For 11 films with (11-20) faces, this entry gives electron affinity, ionisation energy and band gap as obtained from HSE06@PBE calculations in GPAW. Relaxed structures served as input, obtained beforehand with PBE.

```json
[
  {"crystal": "Li3P(11-20)", "crystal structure": "P6_3/mmc", "film": "8.5 Å", "electron affinity (eV)": 2.80, "ionisation energy (eV)": 4.4, "band gap (eV)": 1.58},
  {"crystal": "AlGa2P3(11-20)", "crystal structure": "P3m1", "film": "7.8 Å", "electron affinity (eV)": 3.94, "ionisation energy (eV)": 6.0, "band gap (eV)": 2.04},
  {"crystal": "Cs2O(11-20)", "crystal structure": "R-3m", "film": "4.2 Å", "electron affinity (eV)": 1.19, "ionisation energy (eV)": 3.1, "band gap (eV)": 1.95},
  {"crystal": "GeSnTeS(11-20)", "crystal structure": "R3m", "film": "4.2 Å", "electron affinity (eV)": 3.57, "ionisation energy (eV)": 5.2, "band gap (eV)": 1.66},
  {"crystal": "LiGaAsI(11-20)", "crystal structure": "R3m", "film": "6.2 Å", "electron affinity (eV)": 3.89, "ionisation energy (eV)": 5.5, "band gap (eV)": 1.60},
  {"crystal": "LiNbS3(11-20)", "crystal structure": "R3c", "film": "9.5 Å", "electron affinity (eV)": 4.65, "ionisation energy (eV)": 7.0, "band gap (eV)": 2.34},
  {"crystal": "SnPbO2(11-20)", "crystal structure": "R3m", "film": "5.7 Å", "electron affinity (eV)": 3.14, "ionisation energy (eV)": 4.9, "band gap (eV)": 1.72},
  {"crystal": "ZnO(11-20)", "crystal structure": "wurtzite", "film": "8.2 Å", "electron affinity (eV)": 4.63, "ionisation energy (eV)": 7.6, "band gap (eV)": 2.95},
  {"crystal": "ZnCdTeSe(11-20)", "crystal structure": "P3m1", "film": "8.7 Å", "electron affinity (eV)": 3.78, "ionisation energy (eV)": 6.1, "band gap (eV)": 2.33},
  {"crystal": "MgZnSeS(11-20)", "crystal structure": "P3m1", "film": "4.0 Å", "electron affinity (eV)": 3.04, "ionisation energy (eV)": 7.1, "band gap (eV)": 4.10},
  {"crystal": "Mg2PBr(11-20)", "crystal structure": "R3m", "film": "4.2 Å", "electron affinity (eV)": 3.28, "ionisation energy (eV)": 5.8, "band gap (eV)": 2.55}
]
```

MgZnSeS(11-20) shows the largest band gap in the table (4.10 eV), while Li3P(11-20) shows the smallest (1.58 eV). In most cases, a crystal whose band gap is larger also has a higher ionisation energy. Compared with LiGaAsI(11-20), Cs2O(11-20) has a larger band gap, 1.95 eV against 1.60 eV. Even so, its ionisation energy of 3.1 eV is lower than that of LiGaAsI(11-20), 5.5 eV. Split by whether they contain zinc, the crystals give mean band gaps of 3.13 eV for the 3 that do and 1.93 eV for the others.